The table lists the lattice parameter a and shear modulus of 13 crystals of space group Pm that contain sulfur, calculated with PBE+D3(BJ) in VASP 6.6.1.

| crystal | a (Å) | shear modulus (GPa) |
|---|---|---|
| In4Te2SeS | 7.145 | 12.86 |
| In4Se3S | 6.925 | 15.04 |
| Ga4Te2SeS | 6.692 | 17.36 |
| GaInS2 | 6.463 | 19.31 |
| Sb4TeSe3S2 | 6.962 | 23.06 |
| Sb4Te2Se3S | 7.068 | 23.69 |
| HfPtSe2S2 | 5.793 | 25.01 |
| ZrTiS6 | 5.002 | 26.43 |
| ZrHfSeS3 | 5.844 | 27.37 |
| PtSnSeS3 | 5.353 | 28.83 |
| TiPtSe2S2 | 5.642 | 28.98 |
| W3MoTe2S6 | 5.569 | 42.32 |
| TaReS4 | 5.508 | 44.67 |

Among these crystals, the shear modulus is highest for TaReS4 (44.67 GPa) and lowest for In4Te2SeS (12.86 GPa). In general, the lattice parameter a is smaller where the shear modulus is higher.

The tendency does not hold for Sb4Te2Se3S and Ga4Te2SeS. Although Sb4Te2Se3S has a higher shear modulus, 23.69 GPa against 17.36 GPa, its lattice parameter a of 7.068 Å is larger than the 6.692 Å of Ga4Te2SeS. For the 3 crystals that contain indium, the mean shear modulus is 15.74 GPa, against 28.77 GPa for the rest.